## Bulk modulus, elastic constant C44 and volume per atom calculated for crystals that contain aluminium

The values in the table were obtained from MACE-MPA-0 calculations in MACE 0.3.16 and cover the bulk modulus, elastic constant C44 and volume per atom of 9 crystals that contain aluminium. Unlike the other columns, the mean atomic mass did not come from the calculations. It followed directly from the formula.

```
crystal,structure,bulk modulus (GPa),mean atomic mass (u),C44 (GPa),volume per atom (Å³)
AlInBi2,P-4m2,34,139.9,15.51,36.2
AlGa2As2P,P3m1,77,57.9,33.78,22.6
LuAl3,P6_3/mmc,75,64.0,52.44,18.7
Al2S3,R-3c,99,30.0,42.25,17.6
Al9Ni,P-6m2,81,30.2,10.98,15.7
Al10CoMo,R-3,119,35.4,48.98,14.7
Al5Ga5P2C6,P3m1,128,34.3,46.47,13.7
Mn2Al,I4/mmm,150,45.6,125.55,11.7
Al2CoNi2,I4/mmm,165,46.1,117.51,11.6
```

- The volume per atom and the bulk modulus mostly ran in opposite directions: crystals with a larger volume per atom generally showed a lower bulk modulus.
- Comparing AlGa2As2P with LuAl3 went against the tendency: the volume per atom of AlGa2As2P was larger (22.6 Å³ against 18.7 Å³), yet its bulk modulus was higher (77 GPa against 75 GPa).
- The bulk modulus ranged from 34 GPa for AlInBi2 to 165 GPa for Al2CoNi2, so these two crystals had the lowest and the highest bulk modulus in the set.